### Outward shift of the neighbours, maximum atomic spin moment and gap between filled and empty levels of point defects in crystals that contain lanthanum

This table summarises the outward shift of the neighbours, maximum atomic spin moment and gap between filled and empty levels of 10 point defects in crystals that contain lanthanum. The values are not measured but were calculated with r2SCAN in the unnamed code.

```
crystal    crystal structure                                                                   defect  mean outward shift of neighbours (Å)  max. spin moment of an atom (μB)  gap between filled and empty levels (eV)
LaNiBi          half-Heusler                                             Bi vacancy, cell of 23 atoms                                   0.2                              0.04                                       0.0
NaLaZr2O6               Imm2                                      Na-on-La antisite, cell of 40 atoms                                   0.1                              0.42                                       0.0
Ba2LaTaO6                R-3                                             Ba vacancy, cell of 29 atoms                                   0.2                              0.28                                       0.0
LaTaSi2O8              I-4m2                                             La vacancy, cell of 47 atoms                                   0.0                              0.23                                       0.0
LaCl3                 P6_3/m                                             La vacancy, cell of 23 atoms                                   0.1                              0.36                                       0.0
La2O3                   C2/m  La vacancy, −2.4% biaxial strain in the (10-10) plane, cell of 29 atoms                                   0.3                              0.67                                       0.3
LaOF                    R-3m                                             La vacancy, cell of 23 atoms                                   0.1                              0.77                                       0.8
LaYGeO5                   Pc                               Ge vacancy (site 1 of 2), cell of 31 atoms                                   0.3                              0.70                                       0.9
LaYTa2O8                  C2                               Ta vacancy (site 1 of 2), cell of 23 atoms                                  −0.5                              0.30                                       0.9
LiLa2FeO6                R-3                                      Fe-on-La antisite, cell of 40 atoms                                  −0.1                              4.03                                       1.3
```

In these data, knowledge of the gap between filled and empty levels gives little indication of the outward shift of the neighbours. The mean outward shift of the neighbours is −0.1 Å among the 3 crystals that contain tantalum and 0.1 Å among those that do not.